Listed below are the band gap and mean nearest-neighbour distance of 9 crystals that contain yttrium, as calculated with r2SCAN in VASP 6.6.1. No calculation is needed for the mean atomic mass, which follows from the formula alone.

```
crystal            band gap (eV)  mean nearest-neighbour distance (Å)  mean atomic mass (u)
YZr3 (Cu3Au type)           0.00                                3.287                 90.64
CaYAsS (P4/mmm)             0.16                                2.883                 58.99
YRe2 (P6_3/mmc)             0.00                                2.818                153.78
YNi3 (Cu3Au type)           0.00                                2.707                 66.25
YSc2P3 (P4/mmm)             0.00                                2.684                 45.29
YAgTeS (Pmm2)               0.45                                2.670                 89.11
Y2Sc5InN8 (Cmmm)            0.86                                2.283                 39.34
Y3CF5 (P-62m)               1.56                                2.273                 41.52
YScAlN3 (Pm)                0.99                                2.142                 33.81
```

Across the table, a smaller mean nearest-neighbour distance is mostly found in crystals whose band gap is larger. One exception is CaYAsS: its band gap is larger than that of YSc2P3 (0.16 eV against 0.00 eV), yet its mean nearest-neighbour distance is larger, at 2.883 Å against 2.684 Å.